### Results for films that contain tungsten: mean nearest-neighbour distance and surface energy

The table below lists mean nearest-neighbour distance and surface energy for 18 films that contain tungsten, all calculated with PBEsol in Quantum ESPRESSO 7.5.

```
crystal,crystal structure,film,mean nearest-neighbour distance (Å),surface energy (J/m²)
WPb2(0001),P6_222,12.6 Å,2.8553,0.57
Nb2W(001),Fmmm,20.6 Å,2.7468,2.37
TaW(010),Cmm2,6.9 Å,2.7252,3.13
NbWMo2(010),Cmmm,9.0 Å,2.6836,3.08
W2Mo(010),Fmmm,11.1 Å,2.6666,3.41
WMo(010),Cmmm,8.9 Å,2.6601,3.37
W4Mo(100),C2/m,6.4 Å,2.6058,3.96
WMoSi2Ge2(100),C2/m,4.0 Å,2.5227,2.02
W5Mo2(110),C2/m,4.3 Å,2.4841,3.56
HfCoW(110),Fmmm,4.3 Å,2.4210,2.59
HfWN2(10-10),P-3m1,10.1 Å,2.1015,0.53
TaW2C3(11-20),P-6m2,5.9 Å,2.0814,3.75
WMoN2(100),Imm2,5.7 Å,2.0787,2.15
WMoC(100),Pca2_1,9.0 Å,2.0690,3.45
HfWO4(010),Pmmm,17.1 Å,1.9911,1.18
WN(11-20),wurtzite,8.7 Å,1.9869,1.70
WMoN(11-20),R3m,4.3 Å,1.9816,3.13
WO3(11-20),P6/mmm,4.9 Å,1.8197,2.01
```

The surface energy and the mean nearest-neighbour distance appear to vary independently across this table. At one end of the mean nearest-neighbour distance range we find WPb2(0001) with 2.8553 Å, and at the other end WO3(11-20) with 1.8197 Å.